We calculated the change in volume per atom, density of states near the Fermi level and distance to the site's neighbours of 6 cerium-doped crystals with PBEsol in the unnamed code and list the results below.

```
crystal  crystal structure                      defect  change in volume (%)  DOS within 0.4 eV of the Fermi level (states/eV per atom)  mean distance to neighbours (Å)
Nb                     bcc  Ce-doped, cell of 32 atoms                   0.7                                                        1.4                            2.865
W                      bcc  Ce-doped, cell of 32 atoms                   1.1                                                        0.5                            2.756
HfN              rock salt  Ce-doped, cell of 32 atoms                   2.1                                                        0.3                            2.362
MoN               P6_3/mmc  Ce-doped, cell of 32 atoms                   2.9                                                        0.4                            2.339
TiN              rock salt  Ce-doped, cell of 32 atoms                   4.5                                                        0.4                            2.255
WSi2                I4/mmm  Ce-doped, cell of 27 atoms                   4.8                                                        0.3                            2.745
```

Crystals with a larger change in volume per atom tend to have a lower density of states near the Fermi level. Ce-doped TiN is an exception: its change in volume per atom is larger than that of Ce-doped HfN (4.5 % against 2.1 %), yet its density of states near the Fermi level is higher (0.4 states/eV per atom against 0.3 states/eV per atom).